Exercise: elastic constant C44, maximum zone-centre phonon frequency without LO shift and Young's modulus for a set of crystals that contain sodium

For this exercise, the elastic constant C44, maximum zone-centre phonon frequency without LO shift and Young's modulus of 13 crystals that contain sodium were calculated with SevenNet-l3i5, using SevenNet, and collected in the table below.

\begin{tabular}{lrrrr}
\hline
crystal & structure & C44 (GPa) & max. phonon at Γ, no LO shift (cm⁻¹) & Young's modulus (GPa) \\
\hline
Na4CaCS & P-6m2 & 7.21 & 310.1 & 16.8 \\
Na3CaYSe4 & P-43m & 11.61 & 240.9 & 30.4 \\
NaLiS & half-Heusler & 7.20 & 253.4 & 31.3 \\
Na2TaZnO4 & P-6m2 & 21.10 & 805.9 & 41.8 \\
NaAu2N & P4/mmm & 4.58 & 587.9 & 50.8 \\
Na4LiF5 & R-3m & 29.98 & 480.6 & 65.4 \\
NaTaP2 & R-3m & 42.10 & 332.3 & 74.5 \\
NaInO & P4/mmm & 26.70 & 294.0 & 80.6 \\
Na2Ca6BiSbO12 & R-3 & 49.30 & 622.8 & 106.2 \\
Na2TaNbO6 & R3 & 41.59 & 892.0 & 133.9 \\
NaLiTa2O6 & R32 & 75.62 & 899.5 & 199.4 \\
NaLaHf2O6 & P4/mmm & 59.88 & 759.4 & 208.6 \\
Na2TaNbO6 & P4/m & 72.40 & 850.4 & 233.5 \\
\hline
\end{tabular}

At one end of the range stood NaLiTa2O6, with an elastic constant C44 of 75.62 GPa, the highest elastic constant C44 in the table. At the other end stood NaAu2N, with 4.58 GPa. On the whole, the Young's modulus was higher where the elastic constant C44 was higher. One exception was Na3CaYSe4. Its elastic constant C44 of 11.61 GPa was higher than the 4.58 GPa of NaAu2N, but its Young's modulus of 30.4 GPa was lower than the 50.8 GPa of NaAu2N. The 7 crystals that contain oxygen had a mean elastic constant C44 of 49.51 GPa, against 17.11 GPa for the rest. Calculations of this kind did not show whether all of these crystals can be made, and some of them exist only on paper.